Calculated density, longitudinal speed of sound and mean nearest-neighbour distance of elemental crystals

The following table presents calculated values of the density, longitudinal speed of sound and mean nearest-neighbour distance for 12 elemental crystals. The calculations were performed in SIESTA 5.4.2 with optB88-vdW.

| crystal | density (g/cm³) | longitudinal speed of sound (km/s) | mean nearest-neighbour distance (Å) |
|---|---|---|---|
| C (diamond) | 3.4 | 17.8 | 1.5605 |
| Ni (fcc) | 9.1 | 6.2 | 2.4773 |
| Cu (hcp) | 8.9 | 4.9 | 2.5439 |
| Ru (fcc) | 12.0 | 6.7 | 2.7029 |
| Ir (fcc) | 21.8 | 5.2 | 2.7479 |
| Pd (fcc) | 11.5 | 4.4 | 2.7897 |
| Pt (fcc) | 20.5 | 3.8 | 2.8151 |
| Al (fcc) | 2.7 | 5.9 | 2.8796 |
| Ag (hcp) | 10.0 | 3.6 | 2.9305 |
| Te (P3_121) | 6.2 | 3.6 | 2.9903 |
| Cd (R-3m) | 8.4 | 2.7 | 3.0626 |
| Te (Pm-3m) | 6.3 | 3.4 | 3.2269 |

The longitudinal speed of sound ranges from 2.7 km/s for Cd to 17.8 km/s for C. On the whole, the mean nearest-neighbour distance is smaller where the longitudinal speed of sound is higher. Al departs from this tendency: its longitudinal speed of sound is higher than that of Cu (5.9 km/s against 4.9 km/s), yet its mean nearest-neighbour distance is larger (2.8796 Å against 2.5439 Å).